Calculations with PBEsol in VASP were carried out for 13 tin-doped crystals that contain oxygen. The table lists the resulting maximum atomic spin moment and maximum gap near the Fermi level.

| crystal | crystal structure | defect | max. spin moment of an atom (μB) | max. gap near the Fermi level (eV) |
|---|---|---|---|---|
| ScFeBi2O6 | R3 | Sn-doped, cell of 40 atoms | 3.83 | 1.01 |
| GaNO4 | I-4 | Sn-doped, cell of 24 atoms | 0.30 | 2.05 |
| CrClO | – | Sn-doped, sheet, cell of 24 atoms | 2.80 | 0.65 |
| LiAlO2 | P4_12_12 | Sn-doped, cell of 32 atoms | 0.21 | 2.86 |
| CdSb2O6 | P-31m | Sn-doped, cell of 27 atoms | 0.08 | 1.42 |
| BiBrO | – | Sn-doped, sheet, cell of 24 atoms | 0.34 | 1.00 |
| Al2SiO5 | Pnma | Sn-doped, cell of 32 atoms | 0.30 | 2.13 |
| YAlGaInO6 | R3 | Sn-doped, cell of 40 atoms | 0.30 | 2.01 |
| La2TiBiO6 | R3 | Sn-doped, cell of 40 atoms | 0.33 | 1.55 |
| Na3BiO4 | P2/c | Sn-doped, cell of 32 atoms | 0.31 | 1.64 |
| AlBiO3 | R3c | Sn-doped, cell of 40 atoms | 0.34 | 1.27 |
| Li2NbBiO6 | R3 | Sn-doped, cell of 40 atoms | 0.09 | 1.64 |
| ScAlO3 | R3c | Sn-doped, cell of 40 atoms | 0.29 | 3.34 |

The largest maximum gap near the Fermi level in the table belonged to Sn-doped ScAlO3, at 3.34 eV, and the smallest to Sn-doped CrClO, at 0.65 eV. Crystals with a larger maximum gap near the Fermi level generally had a smaller maximum atomic spin moment. Sn-doped GaNO4 and Sn-doped CdSb2O6 went against this trend. Sn-doped GaNO4 had the larger maximum gap near the Fermi level of the two (2.05 eV against 1.42 eV), yet its maximum atomic spin moment was larger: 0.30 μB against 0.08 μB. Sn-doped ScFeBi2O6 (1.01 eV) and Sn-doped BiBrO (1.00 eV) were nearly equal in maximum gap near the Fermi level. The maximum atomic spin moment, however, was 3.83 μB for Sn-doped ScFeBi2O6 and 0.34 μB for Sn-doped BiBrO. The 5 crystals that contain aluminium had a mean maximum gap near the Fermi level of 2.32 eV, the others one of 1.37 eV.